### Table of minimum direct gap, volume per atom and density for crystals that contain nitrogen

For 15 crystals that contain nitrogen, we calculated the minimum direct gap, volume per atom and density with r2SCAN+rVV10, using VASP. The results are collected in the table. The mean atomic mass in the table is not a result of the calculations. It follows directly from the chemical formula.

```
crystal,structure,minimum direct gap (eV),volume per atom (Å³),mean atomic mass (u),density (g/cm³)
HfIN,R-3m,2.50,20.56,106.5,8.6
LuYGaN3,Imm2,2.20,12.51,62.6,8.3
Ga2BrN,P-6m2,0.93,21.05,58.3,4.6
YN,WC type,0.20,14.64,51.5,5.8
Y6ScAlN8,P2/m,0.59,13.41,44.8,5.6
GaN,Fmm2,2.08,12.98,41.9,5.4
YScGaN3,I4mm,1.03,12.18,40.9,5.6
AgCNO,Cm,2.55,13.62,37.5,4.6
YGa2BN4,P3m1,1.98,10.76,36.9,5.7
Sc2AlInN4,Cmmm,1.31,10.94,36.0,5.5
MgTiN2,R-3m,1.70,9.73,25.0,4.3
ScAlN2,R3m,3.53,12.40,25.0,3.3
Al3GaB2N6,Cm,2.45,10.99,21.4,3.2
AlBN2,Aem2,3.87,10.09,16.5,2.7
BN,zinc blende,9.54,5.88,12.4,3.5
```

The volume per atom ranges from 5.88 Å³ for BN to 21.05 Å³ for Ga2BrN. The volume per atom and the mean atomic mass tend to move together in this table, although not every pair of crystals follows the pattern. Not every pair fits. Take AgCNO (volume per atom 13.62 Å³, mean atomic mass 37.5 u) and LuYGaN3 (volume per atom 12.51 Å³, mean atomic mass 62.6 u): AgCNO has the larger volume per atom, yet its mean atomic mass is lower. Averaged over the 4 crystals that contain boron, the volume per atom comes to 9.43 Å³. The other crystals average 14.00 Å³. Calculations of this kind do not tell us whether all of these crystals can be made. Some of them exist only on paper.